The table lists minimum optical phonon frequency, mean nearest-neighbour distance and maximum zone-centre phonon frequency without LO shift for 9 crystals that contain chromium. All values were calculated at the PBEsol level with VASP 6.6.1.

| crystal | min. optical phonon at Γ (cm⁻¹) | mean nearest-neighbour distance (Å) | max. phonon at Γ, no LO shift (cm⁻¹) |
|---|---|---|---|
| CrBO3 (R-3c) | 265 | 1.5033 | 1239 |
| CrIr3 (Cu3Au type) | 126 | 2.6719 | 188 |
| CrP2 (P6/mmm) | -189 | 2.4373 | 261 |
| K3Cr2AgO8 (P-3m1) | 10 | 1.9175 | 980 |
| CrB2 (P6/mmm) | 425 | 1.8892 | 947 |
| CrMoN2 (P-3m1) | 183 | 2.0531 | 650 |
| MgCr2S4 (spinel) | 117 | 2.3923 | 381 |
| Cr3Ge (Pm-3n) | 161 | 2.3305 | 331 |
| CrS (NiAs type) | 192 | 2.3725 | 324 |

- The mean nearest-neighbour distance ranges from 1.5033 Å for CrBO3 to 2.6719 Å for CrIr3.
- Crystals with a larger mean nearest-neighbour distance mostly have a lower maximum zone-centre phonon frequency without LO shift.
- An example against the trend: K3Cr2AgO8 has a mean nearest-neighbour distance of 1.9175 Å, CrB2 one of 1.8892 Å. The maximum zone-centre phonon frequency without LO shift of K3Cr2AgO8 is 980 cm⁻¹, which is higher than 947 cm⁻¹ for CrB2.

In this table, imaginary phonon frequencies are listed as negative numbers. Any such entry shows that the structure is unstable as given.